The following table covers 10 crystals that contain silicon. It shows their calculated maximum atomic spin moment, degree of spin polarisation near the Fermi level and density of states near the Fermi level, obtained with LDA in FLEUR. The crystal structures were relaxed beforehand with PBEsol, a different method from the one used for these values.

```
crystal,structure,max. spin moment of an atom (μB),degree of spin polarisation (%),DOS within 0.2 eV of the Fermi level (states/eV per atom)
GdIrSi3,I4mm,6.8,19.4,0.33
GdYSi4,I-4m2,6.8,18.2,0.50
GdRu2Si2,I4/mmm,6.9,12.6,0.55
LaGdSi4,I-4m2,6.8,14.6,0.61
MnCo3Si3Pb,R3,1.3,45.4,0.68
FeCo3Si4,R3,0.1,14.1,0.74
ThMn2Si2,I4/mmm,1.5,23.6,0.84
Co2PtSi3,P4/mmm,0.1,11.9,0.87
MnSi,P2_13,0.7,12.9,0.92
NdZn2Si2,I4/mmm,3.3,82.7,2.64
```

Knowing the maximum atomic spin moment of a crystal here tells us little about its degree of spin polarisation near the Fermi level. The two are not clearly related. For the degree of spin polarisation near the Fermi level, the two ends of the range are NdZn2Si2 and Co2PtSi3. NdZn2Si2 sits at the top with 82.7 %, and Co2PtSi3 sits at the bottom with 11.9 %.